Table of volume per atom, maximum zone-centre phonon frequency without LO shift and minimum optical phonon frequency for crystals of three elements

PBEsol calculations in VASP 6.6.1 give the volume per atom, maximum zone-centre phonon frequency without LO shift and minimum optical phonon frequency of the 10 crystals of three elements listed here.

\begin{tabular}{lrrrr}
\hline
crystal & structure & volume per atom (Å³) & max. phonon at Γ, no LO shift (cm⁻¹) & min. optical phonon at Γ (cm⁻¹) \\
\hline
Nb3CN2 & Amm2 & 11.474 & 725.1 & 176.93 \\
NaAgO2 & C2/m & 12.994 & 578.5 & 134.44 \\
B3Sb2As & I-4m2 & 16.453 & 657.9 & 115.83 \\
NaAgF2 & R-3m & 13.282 & 317.9 & 81.43 \\
GaIn5As6 & P-4m2 & 27.297 & 238.7 & 40.28 \\
BeCd2S3 & P3m1 & 21.070 & 597.5 & 33.80 \\
Li2MgSn & P6\_3/mmc & 21.257 & 368.1 & 31.30 \\
Hg5Se2S3 & I-4m2 & 26.881 & 260.7 & 14.56 \\
CdSe4S & Pmn2\_1 & 32.634 & 430.5 & -39.51 \\
LuNbO4 & P-4m2 & 11.060 & 655.5 & -171.72 \\
\hline
\end{tabular}

The volume per atom is largest for CdSe4S and smallest for LuNbO4, at 32.634 Å³ and 11.060 Å³. The maximum zone-centre phonon frequency without LO shift mostly falls as the volume per atom rises: a larger volume per atom tends to mean a lower maximum zone-centre phonon frequency without LO shift. Compare B3Sb2As with NaAgO2: volume per atom 16.453 Å³ against 12.994 Å³, maximum zone-centre phonon frequency without LO shift 657.9 cm⁻¹ against 578.5 cm⁻¹. The volume per atom of B3Sb2As is larger, and still its maximum zone-centre phonon frequency without LO shift is higher. The table lists imaginary phonon frequencies as negative numbers, and any such value shows that the structure is unstable in this form.